Below are calculated values for 15 crystals that contain nitrogen. The table gives the Young's modulus, transverse speed of sound, maximum zone-centre phonon frequency without LO shift and minimum optical phonon frequency, computed with r2SCAN in the unnamed code.

```
crystal	Young's modulus (GPa)	transverse speed of sound (km/s)	max. phonon at Γ, no LO shift (cm⁻¹)	min. optical phonon at Γ (cm⁻¹)
In2PN (P-4m2)	102.93	2.6	441.3	89.80
Al5GaAs3N3 (P3m1)	137.32	3.6	738.2	49.93
Ge2N2O (Cmc2_1)	156.99	3.8	913.0	143.86
Zr2RuN (P6_3/mmc)	228.96	3.3	491.8	50.52
Lu2Si3N4O3 (P-42_1m)	256.16	4.0	1089.5	60.28
TiWN (P3m1)	359.01	3.5	596.4	164.19
Ta2MoN3 (P-6)	370.38	3.4	673.2	141.49
Ta2WN3 (P-62m)	390.17	3.2	666.2	151.42
HfTiN2 (Pmmn)	392.86	4.0	683.4	151.31
Zr3CN2 (I4/mmm)	427.29	5.0	547.0	175.76
ScAl2GaN4 (P4/mmm)	434.22	6.1	794.4	147.70
GaAlN2 (P4/mmm)	465.16	5.7	671.0	234.18
Ta2NbN3 (P-6)	476.84	4.0	681.8	151.17
Ti2VCN2 (I4/mmm)	500.25	6.1	692.4	227.35
HfWN2 (P-6m2)	513.40	3.8	606.9	126.14
```

In general, a higher Young's modulus goes with a higher transverse speed of sound. An exception to the trend: Ta2WN3 has a higher Young's modulus than Ge2N2O (390.17 GPa against 156.99 GPa), but a lower transverse speed of sound (3.2 km/s against 3.8 km/s). Of all crystals in the table, HfWN2 has the highest Young's modulus and In2PN the lowest.

Whether every crystal in this list can be made is not shown by these calculations. Some are known only on paper.